## Crystals that contain aluminium: Fermi velocities

The table below lists the Fermi velocities of 14 crystals that contain aluminium, calculated with PBE in FLEUR MaX-R8.1. Note the mean atomic mass column: it comes straight from the formula rather than from the calculations.

```
crystal     structure  mean atomic mass (u)  mean Fermi velocity (×10⁵ m/s)
MnAlAu2       Heusler                   119                             8.0
AlW              R-3m                   105                             5.9
AlCo2W         P4/mmm                    82                             3.9
Al2CoIr        P4/mmm                    76                             4.4
Al3Au           Fm-3m                    69                             9.9
AlCoAg           I4mm                    65                             4.4
LuAl3      Cu3Au type                    64                             7.0
Al2NiAg           R3m                    55                             5.7
MnAl2Fe        P4/mmm                    41                             2.4
TiAl2Ni       Heusler                    40                             2.2
Al2Cu    antifluorite                    39                            11.3
CrAl3      Cu3Au type                    33                             5.8
VAl3           I4/mmm                    33                             2.1
LiAl3          I4/mmm                    22                            11.1
```

Al2Cu has the highest Fermi velocity in the table, at 11.3 ×10⁵ m/s, whereas the lowest Fermi velocity belongs to VAl3, at 2.1 ×10⁵ m/s. Knowing the Fermi velocity of a crystal in this table tells us little about its mean atomic mass. The Fermi velocity hardly distinguishes AlW from CrAl3, with 5.9 ×10⁵ m/s against 5.8 ×10⁵ m/s. The mean atomic mass, by contrast, is 105 u for AlW and 33 u for CrAl3.